Crystals of space group P-4m2 that contain carbon: mean nearest-neighbour distance, bulk modulus and density of states near the Fermi level

For 10 crystals of space group P-4m2 that contain carbon, the mean nearest-neighbour distance, bulk modulus and density of states near the Fermi level given below were calculated with PBEsol, using VASP.

| crystal | mean nearest-neighbour distance (Å) | bulk modulus (GPa) | DOS within 0.2 eV of the Fermi level (states/eV per atom) |
|---|---|---|---|
| Si7C | 2.21 | 107.95 | 0.057 |
| Al2TeC | 2.18 | 92.63 | 0.198 |
| SiGe2C | 2.14 | 110.81 | 0.070 |
| HfTaC2 | 2.10 | 203.09 | 0.328 |
| TaNbC2 | 2.08 | 228.24 | 0.420 |
| Si3C | 2.05 | 128.21 | 0.152 |
| NbSiC2 | 1.96 | 197.93 | 0.631 |
| TiVC2 | 1.96 | 197.63 | 0.488 |
| Si5C3 | 1.95 | 164.61 | 0.205 |
| NbSi3C4 | 1.92 | 210.05 | 0.342 |

The table shows a tendency for the bulk modulus to rise with the density of states near the Fermi level. Al2TeC departs from this tendency: its density of states near the Fermi level is higher than that of SiGe2C (0.198 states/eV per atom against 0.070 states/eV per atom), yet its bulk modulus is lower (92.63 GPa against 110.81 GPa).